We calculate band gaps for 9 crystals of space group R3 with HSE06, running VASP, and list the results below. The structures come from an earlier relaxation with PBEsol, a different method from the one used here. Unlike the other columns, the mean atomic mass is read off the formula rather than computed.

```
crystal     band gap (eV)  mean atomic mass (u)
MgZnSi2O6           6.652                    24
LaYSc2O6            5.841                    41
ScAl5N6             5.254                    22
Zn2SiSnO6           3.921                    37
ZnCdGe2O6           3.753                    42
Li7BiO6             3.673                    25
LaScFeBiO6          3.359                    54
Ti2CdSnO6           2.380                    42
MgZn5Te6            2.304                    93
```

The mean atomic mass and the band gap tend to move in opposite directions: a higher mean atomic mass usually comes with a smaller band gap. LaYSc2O6 and Li7BiO6 do not fit the tendency. With the higher mean atomic mass (41 u against 25 u), LaYSc2O6 still has the larger band gap (5.841 eV against 3.673 eV).

These results do not settle whether all the crystals can be made. A few of them exist only on paper.